Using VASP with mBJ, I obtained band gap and effective electron mass for 6 crystals that contain boron. These are listed in the table. I took the crystal structures from a previous relaxation with rev-vdW-DF2.

```
crystal  structure  band gap (eV)  electron mass (mₑ)
B2PN          Pmm2          1.941                0.76
B3AsN2          Cm          1.644                0.52
B3PN2           Cm          1.987                0.51
AlB4N5          Cm          3.390                1.04
B3SbN2        P31m          1.895                0.38
AlB2N3          Cm          3.677                1.12
```

In most cases I see a larger band gap go along with a larger effective electron mass. An exception is B2PN: its effective electron mass (0.76 mₑ) is larger than that of B3PN2 (0.51 mₑ), yet its band gap (1.941 eV) is smaller than that of B3PN2 (1.987 eV). I find the largest effective electron mass for AlB2N3 (1.12 mₑ) and the smallest for B3SbN2 (0.38 mₑ).